**Point defects in crystals that contain arsenic, calculated maximum gap near the Fermi level, substitution energy, change in volume per atom and distance to the site's neighbours**

Calculated values (r2SCAN, GPAW 26.7.0) of the maximum gap near the Fermi level, substitution energy, change in volume per atom and distance to the site's neighbours for 12 point defects in crystals that contain arsenic follow.

| crystal | crystal structure | defect | max. gap near the Fermi level (eV) | substitution energy (eV) | change in volume (%) | mean distance to neighbours (Å) |
|---|---|---|---|---|---|---|
| Ga3CuAs2Te2 | P-4m2 | Bi-doped, cell of 32 atoms | 0.211 | 1.052 | 2.09 | 2.66 |
| Ge3As4 | I-43d | Ce-doped, cell of 28 atoms | 0.220 | -2.280 | 2.08 | 2.88 |
| CsCd4As3 | P4/mmm | Ba-doped, cell of 32 atoms | 0.350 | -0.346 | -2.63 | 4.12 |
| AlGaSbAs | R3m | Pb-doped, cell of 28 atoms | 0.540 | 1.506 | 2.86 | 2.85 |
| CdAs2 | I4_122 | Ag-doped, cell of 24 atoms | 0.620 | 1.185 | -0.52 | 2.66 |
| Al2SbAs | R3m | Sn-doped, cell of 28 atoms | 0.680 | 1.479 | 0.01 | 2.61 |
| OsAs2 | Pnnm | Ge-doped, cell of 24 atoms | 0.690 | 1.033 | 0.28 | 2.51 |
| GaAs | wurtzite | C-doped, cell of 36 atoms | 0.819 | 2.818 | -3.22 | 2.05 |
| AlGa2As3 | P6_3mc | Cd-doped, cell of 36 atoms | 0.962 | 1.224 | 1.01 | 2.60 |
| B3AsP2 | Imm2 | Sn-doped, cell of 30 atoms | 1.047 | 2.610 | 1.75 | 2.21 |
| GaAlAs2 | P3m1 | Mg-doped, cell of 36 atoms | 1.188 | 0.855 | 0.83 | 2.57 |
| Al5As4P | R3m | In-doped, cell of 30 atoms | 1.684 | 0.604 | 1.38 | 2.60 |

Of all entries, Ba-doped CsCd4As3 has the largest distance to the site's neighbours, at 4.12 Å, and C-doped GaAs the smallest, at 2.05 Å. As a rule, a larger distance to the site's neighbours goes with a smaller maximum gap near the Fermi level, though not in every case. In-doped Al5As4P and C-doped GaAs do not fit. The distance to the site's neighbours is larger for In-doped Al5As4P (2.60 Å against 2.05 Å), while the maximum gap near the Fermi level of In-doped Al5As4P is larger (1.684 eV against 0.819 eV). The distance to the site's neighbours hardly separates Sn-doped Al2SbAs (2.61 Å) from In-doped Al5As4P (2.60 Å). Their maximum gap near the Fermi level does: 0.680 eV against 1.684 eV. All defects here are neutral. Energies are given for atom exchange with the pure elements.